## A table of change in volume per atom, distance to the site's neighbours and substitution energy for arsenic-doped crystals

The table lists change in volume per atom, distance to the site's neighbours and substitution energy for 10 arsenic-doped crystals. All values were obtained from r2SCAN calculations in the unnamed code.

| crystal | crystal structure | defect | change in volume (%) | mean distance to neighbours (Å) | substitution energy (eV) |
|---|---|---|---|---|---|
| InN | wurtzite | As-doped, cell of 48 atoms | -0.5 | 1.86 | 2.04 |
| MoN | P6_3mc | As-doped, cell of 48 atoms | 0.9 | 2.25 | 4.69 |
| TiSiC2 | Cm | As-doped, cell of 40 atoms | 3.4 | 2.31 | 2.51 |
| Cu2GeSe3 | Imm2 | As-doped, cell of 30 atoms | -0.2 | 2.34 | 0.86 |
| ZnS | R3m | As-doped, cell of 30 atoms | 0.9 | 2.39 | 2.79 |
| TaWMoP3 | P3m1 | As-doped, cell of 24 atoms | 0.9 | 2.55 | 0.96 |
| TiTaSi4 | Amm2 | As-doped, cell of 30 atoms | 1.0 | 2.66 | 1.05 |
| ZrTiSi2 | Pmc2_1 | As-doped, cell of 32 atoms | 0.4 | 2.69 | 0.19 |
| Bi5Sb3 | R3m | As-doped, cell of 32 atoms | -0.7 | 2.82 | 0.08 |
| GeSnSb2Te5 | Cm | As-doped, cell of 36 atoms | -0.9 | 2.84 | 0.92 |

- We find the smallest distance to the site's neighbours for As-doped InN, 1.86 Å, and the largest for As-doped GeSnSb2Te5, 2.84 Å.
- The data show a tendency for distance to the site's neighbours to be smaller where substitution energy is higher.
- For As-doped TiTaSi4 and As-doped Cu2GeSe3, the trend is reversed: 1.05 eV against 0.86 eV in substitution energy, but 2.66 Å against 2.34 Å in distance to the site's neighbours, so the distance to the site's neighbours of As-doped TiTaSi4 is larger.
- Likewise, As-doped ZnS shows a higher substitution energy than As-doped InN (2.79 eV versus 2.04 eV), while its distance to the site's neighbours (2.39 Å) is larger than that of As-doped InN (1.86 Å).

Here the defects carry no charge, and their energies assume atoms are exchanged with the pure elements.